## Data set of silicon vacancies: density of states near the Fermi level and maximum shift of a host atom

For 12 silicon vacancies we calculated the density of states near the Fermi level and maximum shift of a host atom with PBEsol, using VASP 6.6.1, and collected the results in the table below.

```
crystal	crystal structure	defect	DOS within 0.4 eV of the Fermi level (states/eV per atom)	max. shift of a host atom (Å)
Ta5Si3	P6_3/mcm	Si vacancy, cell of 31 atoms	0.635	0.26
ZrHfSi2	Pmn2_1	Si vacancy (next to 4 Hf, 2 Si and 3 Zr), cell of 31 atoms	0.424	0.10
Y3Si2I	P-3m1	Si vacancy, cell of 23 atoms	0.400	0.06
Ti3MoSi8	C222	Si vacancy (next to 5 Si and 5 Ti), cell of 35 atoms	0.393	0.14
WSiGe	I4mm	Si vacancy, cell of 26 atoms	0.351	0.22
TiTaSi4	F222	Si vacancy (14-fold site), cell of 35 atoms	0.336	0.15
TaSiC2	P3m1	Si vacancy (site 2 of 4), cell of 47 atoms	0.315	0.47
W3MoSi7Ge	Cm	Si vacancy (site 7 of 7), cell of 35 atoms	0.313	0.14
ZrSi2	Cmcm	Si vacancy (next to 2 Si and 6 Zr), cell of 29 atoms	0.261	0.24
Si4SnC	P3m1	Si vacancy (next to 3 C and 1 Si), −1.6% biaxial strain in the (0001) plane, cell of 23 atoms	0.254	1.89
NiSi	Pmmn	Si vacancy, cell of 31 atoms	0.234	0.13
Li15Si4	I-43d	Si vacancy, cell of 37 atoms	0.195	0.20
```

We see no clear connection between the maximum shift of a host atom and the density of states near the Fermi level of these crystals. Of the crystals listed, the Si vacancy in Si4SnC has the largest maximum shift of a host atom (1.89 Å) and the Si vacancy in Y3Si2I the smallest (0.06 Å).